### Calculated density of states near the Fermi level, basal-plane product of resistivity and mean free path and mean nearest-neighbour distance for crystals of space group R-3m that contain nickel

Listed here are 15 crystals of space group R-3m that contain nickel with their density of states near the Fermi level, basal-plane product of resistivity and mean free path and mean nearest-neighbour distance. These are calculated values, obtained with PBEsol in VASP, not measurements. The mean atomic mass is given from the formula of each crystal. No calculation of the structure enters it.

| crystal | mean atomic mass (u) | DOS within 0.2 eV of the Fermi level (states/eV per atom) | basal-plane product of resistivity and mean free path (×10⁻¹⁶ Ω m²) | mean nearest-neighbour distance (Å) |
|---|---|---|---|---|
| ZrNiSi4 | 43.71 | 0.27 | 36.451 | 2.3735 |
| Ta2Al3Ni | 83.59 | 0.53 | 17.015 | 2.5817 |
| Hf2Al3Ni | 82.77 | 0.89 | 16.746 | 2.6665 |
| Mg2Ni3N | 39.78 | 0.49 | 16.297 | 2.3058 |
| Mg2Ni3P | 42.61 | 0.51 | 15.848 | 2.4064 |
| TaNiSi4 | 58.66 | 0.44 | 12.840 | 2.3488 |
| Al2NiAg | 55.13 | 0.37 | 9.549 | 2.5466 |
| Al2Ni2Ag | 55.84 | 0.51 | 8.948 | 2.4858 |
| NiCu2Ag | 73.41 | 0.53 | 7.313 | 2.5058 |
| Ti3Ni | 50.57 | 1.30 | 6.643 | 2.6301 |
| FeNi2Au | 92.55 | 0.91 | 5.734 | 2.4876 |
| FeCoNi2 | 58.04 | 1.06 | 5.181 | 2.4554 |
| NiAgRu2 | 92.18 | 1.32 | 4.864 | 2.5562 |
| CoNi2Ru | 69.35 | 1.38 | 4.578 | 2.4754 |
| CoNiRu2 | 79.94 | 1.28 | 4.224 | 2.5417 |

Among these crystals the basal-plane product of resistivity and mean free path is largest for ZrNiSi4 and smallest for CoNiRu2, with values of 36.451 ×10⁻¹⁶ Ω m² and 4.224 ×10⁻¹⁶ Ω m². The density of states near the Fermi level and the basal-plane product of resistivity and mean free path tend to run in opposite directions here. Where the density of states near the Fermi level is higher, the basal-plane product of resistivity and mean free path is mostly smaller. Ta2Al3Ni and Al2NiAg show an exception. The density of states near the Fermi level is higher for Ta2Al3Ni (0.53 states/eV per atom, against 0.37 states/eV per atom for Al2NiAg), yet the basal-plane product of resistivity and mean free path of Ta2Al3Ni is larger: 17.015 ×10⁻¹⁶ Ω m² against 9.549 ×10⁻¹⁶ Ω m². A mean basal-plane product of resistivity and mean free path of 4.555 ×10⁻¹⁶ Ω m² is found for the 3 crystals that contain ruthenium, against 13.214 ×10⁻¹⁶ Ω m² for all other crystals in the table.